**Computed density of states near the Fermi level, degree of spin polarisation near the Fermi level and net spin moment per atom for crystals of two elements**

For 10 crystals of two elements we calculated the density of states near the Fermi level, degree of spin polarisation near the Fermi level and net spin moment per atom with HSEsol, using the unnamed plane-wave code. The results are collected in the table below. It should be borne in mind that the mean atomic mass is determined by the formula and not by the calculations.

```
crystal             DOS within 0.2 eV of the Fermi level (states/eV per atom)  degree of spin polarisation (%)  mean atomic mass (u)  net moment per atom (μB)
VO2 (rutile)                                                              0.0                            100.0                    28                     0.333
CrS (NiAs type)                                                           0.3                             98.6                    42                     2.000
CoSi (CsCl type)                                                          0.1                             49.4                    44                     0.476
VCo (CsCl type)                                                           0.2                             58.2                    55                     0.996
MnCo (CsCl type)                                                          0.9                             77.3                    57                     2.673
ZrCo (CsCl type)                                                          0.4                             44.6                    75                     0.506
Fe3Pt (Cu3Au type)                                                        0.7                             77.6                    91                     2.450
Co3Pt (Cu3Au type)                                                        0.3                             60.5                    93                     1.565
CoW (R-3m)                                                                0.6                              9.0                   121                     0.962
CoW (CsCl type)                                                           0.4                              3.7                   121                     1.269
```

Crystals with a higher degree of spin polarisation near the Fermi level generally have a lower mean atomic mass. Fe3Pt and CoSi depart from this pattern: with 77.6 % against 49.4 %, Fe3Pt has the higher degree of spin polarisation near the Fermi level, yet its mean atomic mass of 91 u is higher than the 44 u found for CoSi. Values of the degree of spin polarisation near the Fermi level range from 3.7 % for CoW (CsCl type) to 100.0 % for VO2. Separating the table into the 7 crystals that contain cobalt and the others gives mean degrees of spin polarisation near the Fermi level of 43.2 % and 92.1 % respectively.